Results for oxygen interstitials: maximum gap near the Fermi level and defect formation energy

For 8 oxygen interstitials, the maximum gap near the Fermi level and defect formation energy come from calculations with r2SCAN in VASP 6.6.1. The table collects them.

\begin{tabular}{lrrrr}
\hline
crystal & crystal structure & defect & max. gap near the Fermi level (eV) & defect formation energy (eV) \\
\hline
Si8Ge3Sn & Cm & O interstitial, cell of 25 atoms & 0.30 & -2.708 \\
ZrPdSn & half-Heusler & O interstitial, cell of 25 atoms & 0.30 & -1.236 \\
KFeCl4 & P2\_1/c & O interstitial, cell of 25 atoms & 1.66 & 0.652 \\
MgAlInO4 & Imma & O interstitial, cell of 29 atoms & 3.33 & 1.172 \\
TiZnO3 & R-3 & O interstitial, cell of 41 atoms & 3.22 & 1.944 \\
TiGeO4 & P-42\_1m & O interstitial, cell of 25 atoms & 2.46 & 2.135 \\
BaSrHf2O6 & Cmmm & O interstitial, cell of 31 atoms & 2.59 & 2.765 \\
HfO2 & P4\_2/mnm & O interstitial, cell of 25 atoms & 4.61 & 7.384 \\
\hline
\end{tabular}

Of the crystals in the table, 5 contain oxygen. They average 3.24 eV in maximum gap near the Fermi level. The remaining crystals average 0.75 eV. Crystals with a larger maximum gap near the Fermi level mostly have a higher defect formation energy as well. Compare the O interstitial in MgAlInO4 with the O interstitial in TiGeO4. The maximum gap near the Fermi level is 3.33 eV for the O interstitial in MgAlInO4 and 2.46 eV for the O interstitial in TiGeO4. The defect formation energy is 1.172 eV for the O interstitial in MgAlInO4 and 2.135 eV for the O interstitial in TiGeO4, so it is lower for the crystal with the larger maximum gap near the Fermi level. Each defect is neutral. Its energy is given for atoms exchanged with the pure elements.